# Crystals of three elements: net spin moments per atom

Calculations with PBE in GPAW gave the net spin moments per atom shown here. The table contains 7 crystals of three elements. No calculation was needed for the mean atomic mass. The formula determines it.

```
crystal   structure  mean atomic mass (u)  net moment per atom (μB)
Co4GeAs       P-6m2                    64                     0.200
Ti2CoCu      P4/mmm                    55                     0.105
CdCo2O3        C2/m                    46                     0.000
FeI3O9         P6_3                    45                     0.385
Fe2CoO4      spinel                    34                     0.714
Li2CoCl4       Cmmm                    31                     0.429
Li2MnCl4     I4/mmm                    30                     0.000
```

These data show no clear dependence of the mean atomic mass on the net spin moment per atom.